Point defects in crystals that contain lead: defect formation energy and gap between filled and empty levels

Below are defect formation energy and gap between filled and empty levels for 12 point defects in crystals that contain lead. They come from calculations with PBEsol, carried out in VASP 6.6.1.

| crystal | crystal structure | defect | defect formation energy (eV) | gap between filled and empty levels (eV) |
|---|---|---|---|---|
| Ir2Pb2O7 | Fd-3m | O vacancy (4-fold site), cell of 43 atoms | 0.7 | 0.000 |
| Si2Ge4SnPb | I-4 | Si interstitial, cell of 33 atoms | 2.6 | 0.000 |
| Mg2SnPb3S6 | P3m1 | S interstitial, cell of 37 atoms | 1.1 | 0.000 |
| Sn2Pb3Se2S3 | R3m | Pb vacancy (site 2 of 3), cell of 29 atoms | 1.6 | 0.000 |
| Pb2SeS | Pmmm | Se-on-S antisite, +0.75% biaxial strain in the (100) plane, cell of 32 atoms | 0.0 | 0.018 |
| HfTiPb2O6 | Pmm2 | Pb interstitial, cell of 31 atoms | 6.6 | 0.054 |
| Pb4TeSe3 | R-3m | Se-on-Te antisite, cell of 32 atoms | -0.3 | 0.130 |
| CdPbTeSe | R3m | Se-on-Te antisite, +3% biaxial strain in the (0001) plane, cell of 28 atoms | -0.3 | 0.147 |
| Mg2Pb2Se3S | Cm | S vacancy (next to 3 Mg and 3 Pb), cell of 31 atoms | 2.6 | 0.300 |
| Pb6Te2Se3S | Pm | S-on-Pb antisite (site 2 of 6), cell of 24 atoms | 2.1 | 0.372 |
| SnPb4Te5 | C2/m | Sn-on-Pb antisite (site 1 of 2), cell of 30 atoms | 0.2 | 0.381 |
| Pb8Te4Se3S | C2/m | S-on-Se antisite (site 1 of 2), cell of 32 atoms | 0.0 | 0.430 |

Taking the 5 crystals that contain tellurium separately, their mean gap between filled and empty levels comes to 0.292 eV, while the others average 0.053 eV. There is no clear link between defect formation energy and gap between filled and empty levels in this set. The defects are neutral, and their energies are for atoms exchanged with the pure elements.